Reading a table of films that contain oxygen: surface energy, band gap, ionisation energy and electron affinity

We begin with a table of 6 films that contain oxygen, giving the surface energy, band gap, ionisation energy and electron affinity of each as calculated with r2SCAN in the unnamed program.

```
crystal         crystal structure    film  surface energy (J/m²)  band gap (eV)  ionisation energy (eV)  electron affinity (eV)
ZrO2(100)                  P2_1/c  10.1 Å                  1.715           4.01                   7.552                   3.541
Li2O(010)                    Pnma   7.7 Å                  0.938           3.08                   4.053                   0.972
MgZnO2(11-20)                 R3m   8.1 Å                  1.332           2.30                   5.591                   3.288
ZrGeO4(010)                  Cmmm  13.5 Å                  1.187           1.83                   7.662                   5.828
SrBi2O6(11-20)              P-31m  11.1 Å                  1.067           1.32                   7.254                   5.938
SiGeO4(100)                  C2/m   8.7 Å                  1.927           1.03                   6.624                   5.590
```

As a general tendency, where the ionisation energy is higher, the electron affinity is larger too. Compare ZrO2(100) with SrBi2O6(11-20): ZrO2(100) has the higher ionisation energy, 7.552 eV as against 7.254 eV, and yet its electron affinity (3.541 eV) is smaller than that of SrBi2O6(11-20) (5.938 eV).